### Point defects in crystals that contain indium: defect formation energy and density of states near the Fermi level

Collected here are 6 point defects in crystals that contain indium together with their defect formation energy and density of states near the Fermi level, as calculated in the unnamed plane-wave code with r2SCAN+D3(BJ)-ATM.

| crystal | crystal structure | defect | defect formation energy (eV) | DOS within 0.4 eV of the Fermi level (states/eV per atom) |
|---|---|---|---|---|
| Nb15In | Pm-3m | In-on-Nb antisite (site 3 of 4), cell of 32 atoms | 0.41 | 1.02 |
| In8As5N3 | I-4m2 | N vacancy (site 1 of 2), cell of 31 atoms | 0.61 | 0.24 |
| InAg6Sn | Pmm2 | Ag vacancy (site 4 of 4), cell of 31 atoms | 0.70 | 0.29 |
| Zr3InN2 | P6_3/mmc | Zr vacancy (3-fold site), cell of 35 atoms | 2.69 | 0.39 |
| In5CuSe8 | F-43m | Cu-on-Se antisite (next to 1 Cu and 3 In), cell of 28 atoms | 3.41 | 0.19 |
| Y3Sc2InP6 | P3m1 | P-on-Y antisite (site 3 of 3), cell of 48 atoms | 5.31 | 0.16 |

Among these crystals, the P-on-Y antisite in Y3Sc2InP6 has the lowest density of states near the Fermi level, 0.16 states/eV per atom, and the In-on-Nb antisite in Nb15In the highest, 1.02 states/eV per atom. Crystals with a higher defect formation energy tend to have a lower density of states near the Fermi level. Not every pair fits, however. Compared with the N vacancy in In8As5N3, the Zr vacancy in Zr3InN2 has the higher defect formation energy, 2.69 eV against 0.61 eV, and still its density of states near the Fermi level of 0.39 states/eV per atom is higher than the 0.24 states/eV per atom of the N vacancy in In8As5N3. The defect energies are for neutral defects, with atoms exchanged with the pure elements.